In GPAW 26.7.0, with r2SCAN, the minimum direct gap, ionisation energy and electron affinity were calculated for 12 single layers, and the table reports the results. Before these calculations, all structures were relaxed with PBEsol.

| crystal | minimum direct gap (eV) | ionisation energy (eV) | electron affinity (eV) |
|---|---|---|---|
| CaCdCl4 | 4.9 | 8.401 | 3.518 |
| ZnCdCl4 | 4.9 | 8.168 | 3.264 |
| HgPSe2S | 1.9 | 6.057 | 4.175 |
| NaInI4 | 2.0 | 6.550 | 4.703 |
| TiSeS | 1.2 | 6.488 | 5.730 |
| Mo3Se2S4 | 1.8 | 5.889 | 4.064 |
| Sc2Se3 | 2.3 | 6.620 | 4.922 |
| MoSe2 | 1.7 | 5.513 | 3.846 |
| GeSeS | 1.0 | 5.924 | 5.805 |
| MgIn2Se4 | 1.3 | 5.568 | 4.311 |
| MgI2 | 4.8 | 6.691 | 2.374 |
| ZnGeCl6 | 3.1 | 8.037 | 4.978 |

Taken over the whole table, a larger minimum direct gap is mostly found together with a higher ionisation energy. The tendency does not hold for TiSeS and Mo3Se2S4. Of the two, TiSeS has the higher ionisation energy (6.488 eV against 5.889 eV), while its minimum direct gap is smaller: 1.2 eV against 1.8 eV. Of the entries, 3 contain chlorine, and their mean ionisation energy is 8.202 eV, compared with 6.144 eV for the remaining crystals.